**Crystals of four elements: computed minimum direct gaps**

Collected here are the minimum direct gaps of 16 crystals of four elements, as obtained from PBEsol calculations in Quantum ESPRESSO. Before these calculations, all structures were relaxed with PBE. Unlike the other columns, the mean atomic mass is not calculated but follows directly from the formula.

```json
[
  {"crystal": "ZnSnTeSe", "structure": "R3m", "mean atomic mass (u)": 98, "minimum direct gap (eV)": 0.223},
  {"crystal": "BeCdTeSe", "structure": "P3m1", "mean atomic mass (u)": 82, "minimum direct gap (eV)": 1.084},
  {"crystal": "AlIn2As2P", "structure": "I-4m2", "mean atomic mass (u)": 73, "minimum direct gap (eV)": 0.345},
  {"crystal": "NaPb2IO6", "structure": "Fm-3m", "mean atomic mass (u)": 66, "minimum direct gap (eV)": 2.586},
  {"crystal": "Ba2ScTaO6", "structure": "P4/mmm", "mean atomic mass (u)": 60, "minimum direct gap (eV)": 1.271},
  {"crystal": "SrZr2PbO6", "structure": "Pmm2", "mean atomic mass (u)": 57, "minimum direct gap (eV)": 3.298},
  {"crystal": "Ba2SrZr3O9", "structure": "P4/mmm", "mean atomic mass (u)": 52, "minimum direct gap (eV)": 3.404},
  {"crystal": "LaTiTaO6", "structure": "P312", "mean atomic mass (u)": 52, "minimum direct gap (eV)": 3.517},
  {"crystal": "BaSrZr2O6", "structure": "Imm2", "mean atomic mass (u)": 50, "minimum direct gap (eV)": 3.490},
  {"crystal": "AlB4SbAs4", "structure": "Cm", "mean atomic mass (u)": 49, "minimum direct gap (eV)": 0.719},
  {"crystal": "Y3Sc3InN7", "structure": "R3m", "mean atomic mass (u)": 44, "minimum direct gap (eV)": 0.939},
  {"crystal": "Y2Sc2GaN5", "structure": "R3m", "mean atomic mass (u)": 41, "minimum direct gap (eV)": 1.107},
  {"crystal": "TaNbV2O10", "structure": "Pm", "mean atomic mass (u)": 38, "minimum direct gap (eV)": 1.795},
  {"crystal": "Na4PdPtF12", "structure": "R-3m", "mean atomic mass (u)": 35, "minimum direct gap (eV)": 1.534},
  {"crystal": "Sc8AlInN10", "structure": "P-1", "mean atomic mass (u)": 32, "minimum direct gap (eV)": 1.055},
  {"crystal": "AlGaBN3", "structure": "P3m1", "mean atomic mass (u)": 25, "minimum direct gap (eV)": 3.154}
]
```

- Of all the entries, LaTiTaO6 reaches the largest minimum direct gap and ZnSnTeSe the smallest minimum direct gap, at 3.517 eV and 0.223 eV respectively.
- No clear relation between mean atomic mass and minimum direct gap appears in this table.
- Averaged over the 3 crystals that contain zirconium, the minimum direct gap is 3.397 eV. For the remaining crystals the mean is 1.487 eV.